Calculated values, PBE in the unnamed code: density and volume per atom for 17 crystals of the CdI2 type, one row per crystal. I took the mean atomic mass from the formula, not from the calculations. Densities from PBE are usually slightly low, because its volumes are slightly larger than measured.

| crystal | mean atomic mass (u) | density (g/cm³) | volume per atom (Å³) |
|---|---|---|---|
| Pt2Ir | 194.1 | 21.15 | 15.2 |
| Ta2Sn | 160.2 | 13.73 | 19.4 |
| CaPt2 | 143.4 | 13.04 | 18.3 |
| Fe2Pt | 102.3 | 12.67 | 13.4 |
| LiHg2 | 136.0 | 10.15 | 22.2 |
| RbOs2 | 155.3 | 9.10 | 28.3 |
| La2Ir | 156.7 | 7.41 | 35.1 |
| MoTe2 | 117.0 | 6.92 | 28.1 |
| Ge2Sn | 88.0 | 6.30 | 23.2 |
| Cd2S | 85.6 | 6.30 | 22.6 |
| KRu2 | 80.4 | 5.08 | 26.3 |
| Li2Ru | 38.3 | 4.38 | 14.5 |
| Si2Ge | 42.9 | 4.18 | 17.1 |
| Na2Rh | 49.6 | 4.11 | 20.1 |
| CuH2 | 21.9 | 3.94 | 9.2 |
| CrO2 | 28.0 | 3.60 | 12.9 |
| K2Au | 91.7 | 2.92 | 52.1 |

I get the lowest density for K2Au (2.92 g/cm³) and the highest density for Pt2Ir (21.15 g/cm³). As a rough rule, a higher mean atomic mass comes with a higher density in these crystals. I note K2Au as an exception. Against Li2Ru, it has the higher mean atomic mass (91.7 u against 38.3 u), while its density is lower (2.92 g/cm³ against 4.38 g/cm³). Why is K2Au less dense than Li2Ru despite the heavier atoms? Its volume per atom is larger: 52.1 Å³ compared with 14.5 Å³. That accounts for it. Mean density: 15.62 g/cm³ over the 3 crystals that contain platinum, 6.29 g/cm³ over all others.